### Calculated mean nearest-neighbour distances of crystals of space group C2/m that contain tellurium

Calculations with PBEsol in VASP gave the mean nearest-neighbour distances listed here for 10 crystals of space group C2/m that contain tellurium. The mean atomic mass needed no calculation beyond the formula.

\begin{tabular}{lrr}
\hline
crystal & mean nearest-neighbour distance (Å) & mean atomic mass (u) \\
\hline
Cu3BiTe4 & 2.6797 & 113.75 \\
PdPtTe4 & 2.6918 & 135.32 \\
Sb2As2Te3Se3 & 2.7728 & 101.31 \\
Ge3Sb2Te3Se3 & 2.7961 & 98.28 \\
Au3BiTe4 & 2.7976 & 163.79 \\
Ag3BiTe4 & 2.8370 & 130.37 \\
AgInTe2 & 2.9356 & 119.47 \\
GeSnTe2 & 2.9930 & 111.63 \\
K6TeC & 3.1132 & 46.77 \\
Te & 3.1441 & 127.60 \\
\hline
\end{tabular}

The smallest mean nearest-neighbour distance in the table belonged to Cu3BiTe4 (2.6797 Å), the largest to Te (3.1441 Å). In this set, the mean nearest-neighbour distance did not follow the mean atomic mass in any recognisable pattern. The series Cu3BiTe4 2.6797 Å, Ag3BiTe4 2.8370 Å, Au3BiTe4 2.7976 Å differed in one element only, taken down a group, but the mean nearest-neighbour distance showed no steady trend.